### Estimated Vickers hardness, Poisson's ratio and volume per atom across crystals of space group Imm2 that contain phosphorus

Here are estimated Vickers hardness, Poisson's ratio and volume per atom for 13 crystals of space group Imm2 that contain phosphorus. All values come from MACE-MPA-0 calculations run in MACE.

```
crystal     estimated Vickers hardness (GPa)  Poisson's ratio  volume per atom (Å³)
In3SbP2                                    3             0.32                 29.26
In4BAsP4                                   3             0.36                 23.80
In3As2P                                    4             0.32                 28.53
AlIn2As2P                                  4             0.32                 26.19
GaIn2AsP2                                  4             0.31                 25.64
Al3SbAsP                                   5             0.30                 24.22
Al3Ga2As4P                                 6             0.30                 22.95
Al4InAs2P3                                 6             0.31                 22.74
Al3SbP2                                    6             0.30                 23.29
Al3As2P                                    6             0.31                 22.42
Ga3As2P                                    6             0.27                 22.64
Al3Ga2AsP4                                 6             0.29                 21.27
GaB2P3                                     8             0.27                 13.98
```

Roughly speaking, volume per atom runs against estimated Vickers hardness: a higher estimated Vickers hardness mostly goes with a smaller volume per atom. In3As2P and In4BAsP4 don't fit this. The estimated Vickers hardness of In3As2P is higher (4 GPa vs. 3 GPa), but its volume per atom of 28.53 Å³ is larger than the 23.80 Å³ of In4BAsP4.